The 7 crystals of four elements in the table below were calculated with PW91 in SIESTA, and for each we give the density of states near the Fermi level and Fermi velocity. We used structures that had previously been relaxed with r2SCAN.

| crystal | DOS within 0.2 eV of the Fermi level (states/eV per atom) | mean Fermi velocity (×10⁵ m/s) |
|---|---|---|
| NaMoSO | 0.42 | 4.438 |
| ZrMoCN | 0.39 | 4.799 |
| HfMoCN | 0.39 | 5.138 |
| TaWSiC | 0.73 | 4.142 |
| TiMoCN | 0.39 | 5.168 |
| NbWSiC | 0.79 | 3.844 |
| TiWSiC | 0.72 | 3.756 |

The 4 crystals that contain molybdenum have a mean density of states near the Fermi level of 0.40 states/eV per atom, compared with 0.75 states/eV per atom for the rest. On the whole, the density of states near the Fermi level falls as the Fermi velocity rises. TaWSiC and TiWSiC run against this pattern. TaWSiC has the higher Fermi velocity (4.142 ×10⁵ m/s vs. 3.756 ×10⁵ m/s), and still its density of states near the Fermi level, 0.73 states/eV per atom, is higher than the 0.72 states/eV per atom found for TiWSiC.